**Minimum direct gap and density of crystals that contain zinc**

We start from a table of 6 crystals that contain zinc. The columns give the minimum direct gap and density, which were obtained from BLYP+D3(BJ) calculations run in SIESTA.

```
crystal             minimum direct gap (eV)  density (g/cm³)
ZnSe (zinc blende)                    1.387             5.19
Mg2ZnCdSe4 (P3m1)                     1.430             4.37
Mg2ZnCdTe4 (P3m1)                     1.254             4.75
ZnO (wurtzite)                        1.083             5.57
Zn3TeSeS (Imm2)                       1.142             5.06
Zn5TeSe4 (I-4m2)                      1.059             5.29
```

Now compare density with minimum direct gap. On the whole, the crystals with a higher density are the ones whose minimum direct gap is smaller. A departure from this is found for ZnSe and Mg2ZnCdTe4. Although the density of ZnSe is higher (5.19 g/cm³ versus 4.75 g/cm³), its minimum direct gap is larger (1.387 eV versus 1.254 eV). The 3 crystals that contain tellurium have a mean minimum direct gap of 1.152 eV. For the others, the mean is 1.300 eV. The minimum direct gap ranges from 1.059 eV for Zn5TeSe4 up to 1.430 eV for Mg2ZnCdSe4.